Using VASP with r2SCAN, mean nearest-neighbour distance and density were calculated for 14 crystals of space group P-6 that contain carbon. The table gives the results. The mean atomic mass is not a calculated result. It follows directly from the formula.

```
crystal	mean atomic mass (u)	mean nearest-neighbour distance (Å)	density (g/cm³)
NbAlC2	36	2.075	5.139
NbVC2	42	2.064	6.380
TaV4WC6	53	2.139	8.979
TaNb5C6	60	2.166	8.125
TaVC2	64	2.075	9.886
TaVCN	64	2.024	10.008
TaNbC2	74	2.161	10.108
TaNbCN	75	2.108	10.524
HfMoCN	75	2.097	10.500
TaMoCN	76	2.071	11.113
TaRuC2	77	2.095	11.287
TaRuCN	77	2.044	11.410
Ta2NbC3	82	2.164	11.152
TaWCN	98	2.072	14.293
```

Between TaVCN (2.024 Å) and TaNb5C6 (2.166 Å) lies the whole spread of mean nearest-neighbour distance in this table. No clear relation between mean nearest-neighbour distance and density shows up in this table.